### Surface energy and work function across films that contain rhodium

The table below lists 8 films that contain rhodium with their surface energy and work function, all of them calculated with r2SCAN in GPAW.

```
crystal       crystal structure    film  surface energy (J/m²)  work function (eV)
RhPb2(101)               I4/mcm  11.0 Å                  0.609                4.05
RhSn(001)                 P2_13   5.1 Å                  1.026                4.40
RhPb(10-10)              P6/mmm   6.5 Å                  1.141                4.09
LaRhSi3(100)               I4mm   8.5 Å                  1.199                3.97
RhGe(001)                  Pnma   6.5 Å                  1.618                4.77
YRh2Si2(100)             I4/mmm   4.0 Å                  1.988                4.30
RhRu2(001)                 C2/m  12.3 Å                  2.562                4.90
RhW(100)                   Pmma  11.0 Å                  2.589                4.83
```

The work function and the surface energy go the same way on the whole, in that the larger the one, the higher the other, as a rule rather than without fail. Compare RhSn(001) with LaRhSi3(100). The work function is larger for RhSn(001) (4.40 eV against 3.97 eV), but the surface energy of RhSn(001) is lower (1.026 J/m² against 1.199 J/m²). Of all the crystals here, the surface energy is highest for RhW(100) (2.589 J/m²) and lowest for RhPb2(101) (0.609 J/m²).